## Table of Fermi velocity, longitudinal speed of sound, Young's modulus and heat capacity at 300 K for crystals that contain tantalum

Listed are 9 crystals that contain tantalum with their Fermi velocity, longitudinal speed of sound, Young's modulus and heat capacity at 300 K, all computed at the PBEsol level in VASP.

```
crystal             mean Fermi velocity (×10⁵ m/s)  longitudinal speed of sound (km/s)  Young's modulus (GPa)  isobaric heat capacity at 300 K (J/(K·mol of atoms))
ZrTaCN (P4/mmm)                              8.901                                 7.2                  475.7                                                 19.41
TaAl2 (P6/mmm)                               4.065                                 5.2                  142.3                                                 23.22
TaCo2Ag (P4/mmm)                             4.273                                 5.4                  280.3                                                 24.06
TaMo (CsCl type)                             8.008                                 5.1                  238.6                                                 24.13
TaMo (Cmmm)                                  6.937                                 5.1                  231.6                                                 24.23
TaRh3 (Cu3Au type)                           5.383                                 6.1                  431.2                                                 24.24
TiTaMo2 (Heusler)                            5.063                                 5.0                  135.9                                                 24.47
TaNbNi2 (P4/mmm)                             3.909                                 5.0                  148.8                                                 24.70
TaPd (P4/mmm)                                5.191                                 4.8                  229.8                                                 24.84
```

- As a rule, the Young's modulus is higher where the Fermi velocity is higher.
- The tendency fails for TaMo (CsCl type) compared with TaRh3: Fermi velocity 8.008 ×10⁵ m/s against 5.383 ×10⁵ m/s, yet Young's modulus 238.6 GPa against 431.2 GPa, so its Young's modulus is lower despite its higher Fermi velocity.
- TaMo (Cmmm) is also an exception: its Fermi velocity is higher than that of TaCo2Ag (6.937 ×10⁵ m/s against 4.273 ×10⁵ m/s), yet its Young's modulus, 231.6 GPa, is lower than the 280.3 GPa of TaCo2Ag.
- The highest Fermi velocity belongs to ZrTaCN (8.901 ×10⁵ m/s), the lowest Fermi velocity to TaNbNi2 (3.909 ×10⁵ m/s).